# Table of surface energy, electron affinity and band gap for films with (100) faces that contain antimony

Calculations with r2SCAN in GPAW give the surface energy, electron affinity and band gap listed below for 13 films with (100) faces that contain antimony.

| crystal | crystal structure | film | surface energy (J/m²) | electron affinity (eV) | band gap (eV) |
|---|---|---|---|---|---|
| KCdSb(100) | P4/nmm | 14.4 Å | 0.4 | 2.66 | 0.67 |
| AlIn2SbAs2(100) | Imm2 | 4.4 Å | 0.5 | 3.69 | 1.65 |
| BSbO4(100) | I-4 | 12.0 Å | 1.3 | 3.74 | 3.01 |
| AlIn2Sb3(100) | I-4m2 | 4.6 Å | 0.4 | 3.75 | 1.34 |
| GaIn2Sb3(100) | Imm2 | 9.0 Å | 0.5 | 3.86 | 0.93 |
| Al2InSb3(100) | Imm2 | 8.9 Å | 0.6 | 3.94 | 1.09 |
| Al3Ga2Sb5(100) | Imm2 | 8.7 Å | 0.6 | 4.00 | 0.99 |
| In3SbAsP(100) | Imm2 | 10.9 Å | 0.5 | 4.09 | 0.78 |
| Li2InSbSe4(100) | I-4m2 | 5.6 Å | 0.1 | 4.11 | 0.94 |
| Al2InSbAs2(100) | Imm2 | 10.5 Å | 0.6 | 4.24 | 0.89 |
| Ga2InSb3(100) | I-4m2 | 6.6 Å | 0.5 | 4.50 | 0.25 |
| B3Sb2As(100) | Imm2 | 7.2 Å | 1.3 | 4.57 | 0.56 |
| AlGa2Sb2As(100) | Imm2 | 6.4 Å | 0.7 | 4.73 | 0.21 |

Crystals with a larger electron affinity tend to have a smaller band gap. The tendency does not hold for every pair. For Al2InSb3(100), the electron affinity is larger than for KCdSb(100) (3.94 eV and 2.66 eV), but the band gap is larger (1.09 eV and 0.67 eV).